Listed: Fermi velocity and maximum atomic spin moment of 7 crystals that contain iron. All values were calculated with PBEsol in SIESTA. The calculations used structures previously relaxed with r2SCAN.

```
crystal	mean Fermi velocity (×10⁵ m/s)	max. spin moment of an atom (μB)
Fe2PtSn (F-43m)	4.748	2.96
Fe2PtPb (F-43m)	4.342	3.01
GaFe2Pt (F-43m)	4.205	2.85
Fe2PtSi (F-43m)	4.002	2.82
Fe3Pt (Cu3Au type)	3.087	2.76
FeNi3 (Cu3Au type)	3.059	2.82
GaFe3 (Cu3Au type)	2.672	2.40
```

Fermi velocity: maximum for Fe2PtSn (4.748 ×10⁵ m/s), minimum for GaFe3 (2.672 ×10⁵ m/s). Where the maximum atomic spin moment is larger, the Fermi velocity is mostly higher too. Against the tendency, the Fermi velocity of Fe2PtPb is lower than that of Fe2PtSn (4.342 ×10⁵ m/s against 4.748 ×10⁵ m/s), although Fe2PtPb has the larger maximum atomic spin moment (3.01 μB against 2.96 μB).